Listed below are 8 films with (10-11) faces with their work function and surface energy, as obtained from PBEsol calculations in Quantum ESPRESSO.

| crystal | crystal structure | film | work function (eV) | surface energy (J/m²) |
|---|---|---|---|---|
| Ni2Pt(10-11) | P-3m1 | 6.4 Å | 5.2 | 2.4 |
| Ni(10-11) | hcp | 9.4 Å | 5.1 | 2.4 |
| Cu4Pt(10-11) | R-3m | 6.8 Å | 4.9 | 1.9 |
| Te(10-11) | P3_221 | 8.4 Å | 4.7 | 0.4 |
| Al4Ag(10-11) | R-3m | 5.0 Å | 4.4 | 1.0 |
| AlAg4(10-11) | R-3m | 10.0 Å | 4.3 | 1.1 |
| Al4Cd(10-11) | R-3m | 7.5 Å | 4.2 | 0.8 |
| Mo2N(10-11) | R-3m | 12.3 Å | 4.0 | 2.6 |

The largest work function in the table is found for Ni2Pt(10-11) (5.2 eV), the smallest for Mo2N(10-11) (4.0 eV). Within this set of crystals, the surface energy cannot be inferred from the work function, since no clear connection between the two is present.